**Status of the maximum zone-centre phonon frequency without LO shift and estimated Vickers hardness calculations for crystals that contain phosphorus**

This report covers 15 crystals that contain phosphorus. For each of them I calculated the maximum zone-centre phonon frequency without LO shift and estimated Vickers hardness with PET-OMAD-S in UPET, and the table gives the values. These results do not establish that all of the crystals can be made. Some of them exist so far only on paper.

| crystal | max. phonon at Γ, no LO shift (cm⁻¹) | estimated Vickers hardness (GPa) |
|---|---|---|
| In4Sb3P (P-43m) | 277.43 | 3.0 |
| In4AsP3 (P-4m2) | 319.46 | 4.5 |
| Ga6Sb5P (Cm) | 321.61 | 4.2 |
| Ga2In4Sb3P3 (P3m1) | 334.70 | 3.8 |
| In8AsP7 (Fmm2) | 335.32 | 4.7 |
| Ga4SbAs2P (Cm) | 340.84 | 5.4 |
| Ga2AsP (Pmn2_1) | 358.60 | 6.1 |
| Ga3In2P5 (R3m) | 365.00 | 5.4 |
| Al4Sb2AsP (Cm) | 397.53 | 4.9 |
| Al2AsP (F-43m) | 410.40 | 5.8 |
| In2BSb2P (I-4m2) | 481.48 | 4.1 |
| In3BAs2P2 (Pmm2) | 574.59 | 5.0 |
| Ga7BP8 (Pm) | 620.66 | 8.0 |
| Al2GaP2N (Imm2) | 683.30 | 8.2 |
| B5Sb2P3 (R3m) | 775.51 | 14.4 |

Broadly, a crystal with a higher maximum zone-centre phonon frequency without LO shift also has a higher estimated Vickers hardness in these results. I note an exception in In2BSb2P compared with Ga4SbAs2P: its maximum zone-centre phonon frequency without LO shift is higher (481.48 cm⁻¹ versus 340.84 cm⁻¹), while its estimated Vickers hardness is lower (4.1 GPa versus 5.4 GPa). Of the crystals in the table, B5Sb2P3 has the highest maximum zone-centre phonon frequency without LO shift (775.51 cm⁻¹) and In4Sb3P the lowest maximum zone-centre phonon frequency without LO shift (277.43 cm⁻¹).